Elemental crystals: density and volume per atom

The table lists the density and volume per atom of 14 elemental crystals, calculated with PBE in VASP.

| crystal | density (g/cm³) | volume per atom (Å³) |
|---|---|---|
| H (P2/m) | 0.25 | 6.60 |
| Ca (Ia-3) | 1.31 | 50.63 |
| Be (I4/mmm) | 1.90 | 7.89 |
| Sc (Pnma) | 3.02 | 24.69 |
| B (fcc) | 3.05 | 5.88 |
| Eu (Pm-3m) | 5.96 | 42.36 |
| La (P4/mmm) | 6.29 | 36.68 |
| In (Pm-3n) | 6.75 | 28.26 |
| Ce (Cmcm) | 8.75 | 26.59 |
| Lu (I4_1/amd) | 9.53 | 30.47 |
| Pd (P-6m2) | 11.54 | 15.32 |
| Rh (R-3c) | 11.75 | 14.54 |
| Ir (P4/mmm) | 18.74 | 17.03 |
| Re (P3_121) | 20.41 | 15.15 |

Of all crystals in the table, Ca has the largest volume per atom, at 50.63 Å³. B has the smallest, at 5.88 Å³. No clear relation between the density and the volume per atom can be seen in this table.

Mean atomic mass divided by volume per atom gives the density. With units of u and Å³, a factor of 1.6605 is needed to express it in g/cm³. Sc and B differ little in density (3.02 g/cm³ against 3.05 g/cm³) but clearly in volume per atom (24.69 Å³ against 5.88 Å³).